Here we turn to 15 films with (110) faces. Their surface energy and mean nearest-neighbour distance, as calculated with PET-OMat-S in UPET, are listed in the table that follows.

\begin{tabular}{lrrrr}
\hline
crystal & crystal structure & film & surface energy (J/m²) & mean nearest-neighbour distance (Å) \\
\hline
Si2C(110) & Imma & 11.3 Å & 1.1 & 1.8212 \\
Si3C(110) & Imm2 & 9.7 Å & 1.4 & 1.8854 \\
Sc3Ga2N5(110) & I4/mmm & 6.6 Å & 0.9 & 2.1402 \\
SiSe2(110) & I-42d & 6.0 Å & 0.4 & 2.2053 \\
AgGaS2(110) & I-42d & 4.0 Å & 0.3 & 2.2851 \\
CrCo2(110) & I4/mmm & 10.4 Å & 2.8 & 2.4243 \\
InCuSe2(110) & I-42d & 6.2 Å & 0.3 & 2.4349 \\
GaAs(110) & zinc blende & 16.0 Å & 0.5 & 2.4785 \\
Al2CoRu(110) & Heusler & 4.1 Å & 2.2 & 2.5251 \\
NiPt(110) & P4/mmm & 3.8 Å & 2.1 & 2.5514 \\
WMo2(110) & I4/mmm & 6.6 Å & 3.0 & 2.6706 \\
W3Mo2(110) & I4/mmm & 6.7 Å & 3.1 & 2.6782 \\
TaNb3(110) & Fm-3m & 6.9 Å & 2.1 & 2.7927 \\
GdZn(110) & CsCl type & 7.7 Å & 0.8 & 3.0790 \\
CsTlICl(110) & P4mm & 3.5 Å & 0.1 & 3.1826 \\
\hline
\end{tabular}

The surface energy ranges from 0.1 J/m² for CsTlICl(110) up to 3.1 J/m² for W3Mo2(110). Within this set of crystals, the surface energy and the mean nearest-neighbour distance vary without any clear connection between them.